**Calculated densities of states near the Fermi level of crystals that contain tungsten**

Calculations with PW91 in SIESTA were carried out for 16 crystals that contain tungsten. The resulting densities of states near the Fermi level are summarized in the table. The crystal structures had previously been relaxed with PBE. The mean atomic mass listed in the table is obtained from the formula alone, not from the calculations.

| crystal | structure | DOS within 0.2 eV of the Fermi level (states/eV per atom) | mean atomic mass (u) |
|---|---|---|---|
| K2NaWF6 | Fm-3m | 1.64 | 39.9 |
| GaCoW2 | Heusler | 0.92 | 124.1 |
| MnWF6 | R-3 | 0.84 | 44.1 |
| VWAsC | R3m | 0.60 | 80.4 |
| WMoN2 | P-6m2 | 0.55 | 77.0 |
| VWPC | R3m | 0.52 | 69.4 |
| VWCO | R3m | 0.49 | 65.7 |
| W6Mo | R-3 | 0.46 | 171.3 |
| VWCN | R3m | 0.45 | 65.2 |
| TaW2 | Fmmm | 0.45 | 182.9 |
| TaWO4 | Cmmm | 0.45 | 71.5 |
| WMoN2 | P6_3/mmc | 0.36 | 77.0 |
| TaW2Mo2C5 | P3m1 | 0.29 | 80.1 |
| TiAl6W | C2/m | 0.25 | 49.2 |
| TaWSi4 | C2/m | 0.24 | 79.5 |
| WMoSi3Ge | P4mm | 0.11 | 72.8 |

The mean atomic mass and the density of states near the Fermi level do not appear to be related in any systematic way here. Values of the density of states near the Fermi level range from 0.11 states/eV per atom for WMoSi3Ge to 1.64 states/eV per atom for K2NaWF6.